### Computed values of elastic constant C33, Debye temperature and shear modulus across crystals that contain calcium

The following table contains 7 crystals that contain calcium. For each, the elastic constant C33, Debye temperature and shear modulus were computed with PBEsol in CP2K.

```json
[
  {"crystal": "CaTaNO2", "structure": "P4/mmm", "C33 (GPa)": 449.7, "elastic Debye temperature (K)": 602.8, "shear modulus (GPa)": 127},
  {"crystal": "CaSnO3", "structure": "R-3", "C33 (GPa)": 163.9, "elastic Debye temperature (K)": 468.0, "shear modulus (GPa)": 57},
  {"crystal": "CaHgC2O6", "structure": "R-3", "C33 (GPa)": 80.3, "elastic Debye temperature (K)": 304.3, "shear modulus (GPa)": 21},
  {"crystal": "Ca3La3Pb2", "structure": "R-3m", "C33 (GPa)": 66.7, "elastic Debye temperature (K)": 196.4, "shear modulus (GPa)": 22},
  {"crystal": "Ca3La3CdPb", "structure": "R-3m", "C33 (GPa)": 62.8, "elastic Debye temperature (K)": 182.6, "shear modulus (GPa)": 17},
  {"crystal": "BaSr2CaSb2O", "structure": "I4mm", "C33 (GPa)": 48.6, "elastic Debye temperature (K)": 235.0, "shear modulus (GPa)": 23},
  {"crystal": "Ca3La3Cd2", "structure": "R-3m", "C33 (GPa)": 47.0, "elastic Debye temperature (K)": 146.0, "shear modulus (GPa)": 9}
]
```

- The highest shear modulus in the table belongs to CaTaNO2 (127 GPa), the lowest to Ca3La3Cd2 (9 GPa).
- In general, the shear modulus is higher where the Debye temperature is higher, with some exceptions.
- Not every pair follows the trend, however. CaHgC2O6 has a higher Debye temperature than Ca3La3Pb2, with 304.3 K compared with 196.4 K, but its shear modulus of 21 GPa is lower than the 22 GPa of Ca3La3Pb2.
- The 3 crystals that contain lanthanum have a mean shear modulus of 16 GPa, compared with 57 GPa for the remaining ones.